**Crystals of two elements: calculated mean nearest-neighbour distance and c-axis product of resistivity and mean free path**

This table collects the calculated mean nearest-neighbour distance and c-axis product of resistivity and mean free path of 11 crystals of two elements. GPAW serves for all calculations, which use PBEsol.

| crystal | structure | mean nearest-neighbour distance (Å) | c-axis product of resistivity and mean free path (×10⁻¹⁶ Ω m²) |
|---|---|---|---|
| CrB2 | P6/mmm | 1.8874 | 4.58 |
| Al4Ag | I4/m | 2.8175 | 5.99 |
| CoCu | P4/mmm | 2.4356 | 7.81 |
| CdHg2 | P6/mmm | 2.9760 | 8.32 |
| CrC | WC type | 2.0210 | 9.69 |
| LiHg2 | P6/mmm | 2.8863 | 10.11 |
| InCu2 | P6/mmm | 2.5700 | 10.98 |
| WSi | WC type | 2.5121 | 13.79 |
| Al2Mo | P4/mmm | 2.6468 | 16.06 |
| CaSi2 | I4_1/amd | 2.5517 | 30.81 |
| NbN | WC type | 2.2119 | 72.44 |

Of all entries, NbN shows the largest c-axis product of resistivity and mean free path, at 72.44 ×10⁻¹⁶ Ω m², while CrB2 shows the smallest c-axis product of resistivity and mean free path, at 4.58 ×10⁻¹⁶ Ω m². The entries do not reveal a consistent dependence of the c-axis product of resistivity and mean free path on the mean nearest-neighbour distance.